# Calculated density, lattice parameter a and density of states near the Fermi level of crystals of space group R3 that contain molybdenum

The density, lattice parameter a and density of states near the Fermi level below were calculated for 12 crystals of space group R3 that contain molybdenum with PBEsol, using VASP 6.6.1. The mean atomic mass is derived from the formula alone.

| crystal | mean atomic mass (u) | density (g/cm³) | a (Å) | DOS within 0.2 eV of the Fermi level (states/eV per atom) |
|---|---|---|---|---|
| TaWMoN3 | 83.8 | 13.610 | 4.987 | 0.478 |
| Li2IrMoO6 | 39.8 | 6.649 | 5.068 | 0.479 |
| TaWMoC3 | 82.8 | 12.985 | 5.084 | 0.439 |
| TaWMoP3 | 92.3 | 10.478 | 5.607 | 0.482 |
| NbV2MoS6 | 48.3 | 5.013 | 5.634 | 0.689 |
| TaNbMoP3 | 77.1 | 8.511 | 5.650 | 0.419 |
| TaWMoAs3 | 114.3 | 11.646 | 5.782 | 0.577 |
| Co3MoSi3Ge | 53.7 | 7.406 | 6.402 | 0.747 |
| Cr3MoSi4 | 45.5 | 6.084 | 6.529 | 0.977 |
| Fe3MoGe4 | 69.3 | 8.748 | 6.660 | 0.974 |
| Ru3MoGe4 | 86.2 | 9.990 | 6.874 | 0.724 |
| Nb3AlCuMo3 | 82.1 | 8.753 | 7.072 | 1.022 |

By and large, the crystals with the larger lattice parameter a are also those with the higher density of states near the Fermi level. Against this tendency, the lattice parameter a of TaNbMoP3 exceeds that of Li2IrMoO6 (5.650 Å against 5.068 Å), while its density of states near the Fermi level is lower: 0.419 states/eV per atom against 0.479 states/eV per atom. Mean lattice parameter a: 6.645 Å for the 3 crystals that contain germanium, 5.713 Å for the rest.